Below you'll find 7 crystals of space group P-4m2 that contain selenium with their band gap, basal-plane lattice thermal conductivity at 300 K and volume per atom. These are calculated values. The method was PBEsol, run in Quantum ESPRESSO 7.5.

```
crystal  band gap (eV)  basal-plane lattice thermal conductivity at 300 K (W/(m K))  volume per atom (Å³)
MgBeSe2          2.674                                                         25.0                 21.18
Be2SeS           2.292                                                         97.0                 15.47
BeCdSe2          1.454                                                         11.3                 22.01
MgCdSe2          1.401                                                          6.7                 27.15
ZnCdSe2          0.702                                                          6.9                 25.16
Cd2SeS           0.653                                                          9.4                 26.48
Cd2TeSe          0.369                                                          4.6                 31.21
```

MgBeSe2 comes out with the largest band gap, 2.674 eV. At the other end is Cd2TeSe, with 0.369 eV. Crystals with a larger volume per atom mostly have a smaller band gap. It is a tendency, not a strict rule. Against this, MgBeSe2 has a larger volume per atom than Be2SeS (21.18 Å³ against 15.47 Å³). Its band gap, 2.674 eV, is larger than that of Be2SeS, 2.292 eV.